### Computed values of outward shift of the neighbours and defect formation energy for phosphorus vacancies

Listed here are the outward shift of the neighbours and defect formation energy of 12 phosphorus vacancies, each value calculated with PBEsol in Quantum ESPRESSO 7.5.

| crystal | crystal structure | defect | mean outward shift of neighbours (Å) | defect formation energy (eV) |
|---|---|---|---|---|
| Y2PCl3 | P4/mmm | P vacancy, cell of 23 atoms | 0.18 | 1.707 |
| Ti5P4C | R-3m | P vacancy (site 1 of 2), cell of 29 atoms | 0.12 | 1.741 |
| Au2P3 | C2/m | P vacancy (3-fold site), cell of 29 atoms | -0.21 | 1.784 |
| CdP2 | Pna2_1 | P vacancy (site 1 of 2), cell of 23 atoms | -0.30 | 2.224 |
| InP | zinc blende | P vacancy, cell of 31 atoms | -0.25 | 2.261 |
| GaP | R-3m | P vacancy, +0.75% biaxial strain in the (0001) plane, cell of 27 atoms | -0.23 | 2.625 |
| AlP | wurtzite | P vacancy, cell of 35 atoms | -0.21 | 2.851 |
| GaAlP2 | R3m | P vacancy (next to 1 Al and 3 Ga), +4.5% biaxial strain in the (0001) plane, cell of 27 atoms | -0.06 | 3.572 |
| SrCuP | P6_3/mmc | P vacancy, cell of 23 atoms | 0.25 | 3.678 |
| Al3BAs2P2 | P3m1 | P vacancy (next to 4 Al), cell of 31 atoms | -0.19 | 3.731 |
| Al3As2P | P3m1 | P vacancy, +1.2% biaxial strain in the (0001) plane, cell of 23 atoms | -0.15 | 3.843 |
| NbP | I4_1md | P vacancy, cell of 35 atoms | 0.01 | 4.332 |

The defect formation energy and the outward shift of the neighbours do not appear to be related in any clear way here.

All defects are treated as neutral. Their energies refer to exchange of atoms with the pure elements.